### Volume per atom and density of crystals of space group I4/mmm that contain nitrogen

Here are 18 crystals of space group I4/mmm that contain nitrogen. We calculated their volume per atom and density with PBE, using VASP 6.6.1. One column doesn't come from the calculations: the mean atomic mass. You get that from the formula.

```
crystal	volume per atom (Å³)	mean atomic mass (u)	density (g/cm³)
Li2MoN2	8.0	28	5.8
GaN	9.7	42	7.2
Be2HgN2	10.1	49	8.1
YAl3N4	10.4	28	4.5
Zr2AlN3	11.2	42	6.2
Al2RuCN2	11.2	33	4.8
ZrTa2N4	11.6	73	10.4
Zr2MnN2	12.4	53	7.1
Ta2N	13.2	125	15.8
Mg3ZrN2	14.8	32	3.6
Si5N	15.2	26	2.8
Hf4N	18.5	146	13.1
GeSn2N2	19.4	68	5.8
Ca2ZrN2	19.9	40	3.3
Zn2Sn5N	23.9	92	6.4
BiTe2N	25.0	120	7.9
MgSn2N2	28.0	58	3.4
RbN	28.5	50	2.9
```

Put the density next to the mean atomic mass. Mostly, when one goes up, so does the other. The trend isn't perfect. Compare Li2MoN2 with RbN. Density: 5.8 g/cm³ and 2.9 g/cm³. Mean atomic mass: 28 u and 50 u. So Li2MoN2 has the higher density, but its mean atomic mass is lower. RbN has heavier atoms than Li2MoN2. Still, RbN is the less dense one. That is because its atoms take up more room: 28.5 Å³ per atom against 8.0 Å³. The volume difference is the whole story here. Which crystal has the highest density? That's Ta2N, at 15.8 g/cm³. The lowest belongs to Si5N, at 2.8 g/cm³.